# Crystals that contain germanium: calculated transverse speed of sound, maximum zone-centre phonon frequency without LO shift and longitudinal speed of sound

We calculate the transverse speed of sound, maximum zone-centre phonon frequency without LO shift and longitudinal speed of sound of 13 crystals that contain germanium with PET-OMat-S in UPET 0.3.1, and the table below gives the results.

| crystal | structure | transverse speed of sound (km/s) | max. phonon at Γ, no LO shift (cm⁻¹) | longitudinal speed of sound (km/s) |
|---|---|---|---|---|
| Zn2AuIrGe2 | R3m | 1.30 | 184.2 | 3.44 |
| TiTaSi3Ge | C2 | 3.88 | 388.9 | 6.43 |
| NiRuGe2 | P2_1 | 2.58 | 278.0 | 5.05 |
| Ta3Co3RuGe | R3 | 1.66 | 198.4 | 4.38 |
| CoPdGe2 | Pmn2_1 | 2.45 | 269.7 | 4.89 |
| Al3Co4Ge | Pmmm | 3.12 | 369.2 | 6.14 |
| Hf2WGeO8 | P2 | 1.90 | 823.2 | 4.77 |
| Si14GePb | P-4m2 | 4.00 | 481.4 | 6.73 |
| GeSnSeS | R3m | 2.03 | 222.8 | 3.49 |
| NaGe5 | P-42_1m | 2.37 | 268.9 | 4.10 |
| In2GeTe | I-42d | 1.89 | 225.2 | 3.37 |
| Li4SiGeS6 | P1 | 2.78 | 568.5 | 5.08 |
| GeSn6C | Cm | 1.76 | 509.9 | 3.39 |

The longitudinal speed of sound is highest for Si14GePb, at 6.73 km/s, and lowest for In2GeTe, at 3.37 km/s. The longitudinal speed of sound tends to rise with the transverse speed of sound: where the transverse speed of sound is higher, the longitudinal speed of sound is mostly higher too. GeSnSeS and Ta3Co3RuGe go against this tendency. The transverse speed of sound of GeSnSeS is higher (2.03 km/s against 1.66 km/s), yet its longitudinal speed of sound is lower (3.49 km/s against 4.38 km/s).